This table contains 6 crystals of space group F-43m with their volume per atom, effective electron mass and band gap, calculated with PBE+rVV10L in VASP 6.6.1.

```
crystal    volume per atom (Å³)  electron mass (mₑ)  band gap (eV)
HfSiO4                     23.3               0.644           4.60
SiCO4                      13.5               0.635           5.57
SnSiO4                     22.7               0.474           2.80
SiGeO4                     19.5               0.472           3.78
LiLu4InS8                  23.6               0.250           0.82
Si5PbN8                     9.5               0.213           2.19
```

Band gap and effective electron mass tend to rise together across the table. One exception: band gap is 5.57 eV for SiCO4 and 4.60 eV for HfSiO4, while effective electron mass is 0.635 mₑ for SiCO4 and 0.644 mₑ for HfSiO4, so the effective electron mass of SiCO4 is smaller despite its larger band gap. Among the crystals listed, band gap is largest for SiCO4 and smallest for LiLu4InS8, with 5.57 eV and 0.82 eV respectively.